Calculated density, maximum atomic spin moment and lattice parameter b of crystals of space group P2/m that contain sulfur

I've put the density, maximum atomic spin moment and lattice parameter b of 7 crystals of space group P2/m that contain sulfur into the table below. The figures come from PBE+D3(BJ) calculations run in GPAW.

```
crystal     density (g/cm³)  max. spin moment of an atom (μB)  b (Å)
VPtSe2S2              6.881                             1.223  3.462
Pt3ReSe2S6            8.562                             1.157  3.574
VPtS4                 5.963                             1.108  3.410
Hf3VS8                5.725                             1.056  3.521
Zr3VS8                3.952                             1.038  3.538
HfVS4                 5.248                             1.020  3.416
Ti3VS8                3.577                             0.808  3.313
```

The density is highest for Pt3ReSe2S6, at 8.562 g/cm³, and lowest for Ti3VS8, at 3.577 g/cm³. The table suggests that the maximum atomic spin moment tends to be larger in crystals whose density is higher, at least as a rule. Take Pt3ReSe2S6 and VPtSe2S2, which do not fit: the density of Pt3ReSe2S6 is higher (8.562 g/cm³, against 6.881 g/cm³ for VPtSe2S2), whilst its maximum atomic spin moment is smaller (1.157 μB, against 1.223 μB).